## Computed values: surface energy and mean nearest-neighbour distance of films that contain zinc

This table holds calculated surface energy and mean nearest-neighbour distance for 7 films that contain zinc. The method was Stillinger-Weber, run in LAMMPS 22 Jul 2025.

```
crystal          crystal structure    film  surface energy (J/m²)  mean nearest-neighbour distance (Å)
ZnS(11-20)                     R3m   7.7 Å                    1.2                                2.339
Zn3SeS2(010)                  Imm2   5.8 Å                    1.1                                2.374
ZnCdSeS(11-20)                 R3m   8.2 Å                    0.9                                2.437
ZnCd2SeS2(010)                  Cm   8.0 Å                    0.9                                2.438
ZnSe(110)              zinc blende  12.0 Å                    1.0                                2.455
ZnCdTeSe(11-20)                R3m   8.8 Å                    0.7                                2.547
ZnTe(110)              zinc blende  10.9 Å                    0.7                                2.642
```

The largest mean nearest-neighbour distance belongs to ZnTe(110), with 2.642 Å. The smallest mean nearest-neighbour distance belongs to ZnS(11-20), with 2.339 Å. Compare the surface energy with the mean nearest-neighbour distance. In most cases the crystal whose surface energy is higher has the smaller mean nearest-neighbour distance. Compare ZnSe(110) and ZnCdSeS(11-20). ZnSe(110) has the higher surface energy, 1.0 J/m² against 0.9 J/m². But its mean nearest-neighbour distance, 2.455 Å, is larger than the 2.437 Å of ZnCdSeS(11-20).